For 15 crystals of space group R3m, the table gives the effective hole mass and mean nearest-neighbour distance as calculated with rVV10 in VASP. We take the mean atomic mass from the formula, not from the calculations.

| crystal | hole mass (mₑ) | mean nearest-neighbour distance (Å) | mean atomic mass (u) |
|---|---|---|---|
| LiPO3 | 2.217 | 1.567 | 17.18 |
| LiNO3 | 1.976 | 1.424 | 13.79 |
| LiAsO3 | 1.898 | 1.727 | 25.97 |
| MoSe2 | 0.946 | 2.574 | 84.63 |
| SiGe4SnN8 | 0.735 | 1.939 | 39.24 |
| InBi2SbS6 | 0.701 | 2.750 | 84.69 |
| InBiS3 | 0.634 | 2.711 | 84.00 |
| ScAl2In2N5 | 0.621 | 2.001 | 39.86 |
| ScSbSe3 | 0.578 | 2.762 | 80.73 |
| Al2In2BN5 | 0.471 | 1.849 | 36.44 |
| InBiSe3 | 0.384 | 2.854 | 112.14 |
| Ge4SeS3 | 0.381 | 2.579 | 58.21 |
| GeSb2Te2Se2 | 0.289 | 2.940 | 104.18 |
| Ge4Se3S | 0.194 | 2.615 | 69.94 |
| GeSb2Te3Se | 0.179 | 2.986 | 111.13 |

As a rule, where the mean atomic mass is higher, the mean nearest-neighbour distance is larger too. Compare MoSe2 with ScSbSe3: MoSe2 has the higher mean atomic mass, 84.63 u against 80.73 u, while its mean nearest-neighbour distance of 2.574 Å is smaller than the 2.762 Å of ScSbSe3. At the top of the range for mean nearest-neighbour distance stands GeSb2Te3Se with 2.986 Å. At the bottom stands LiNO3 with 1.424 Å.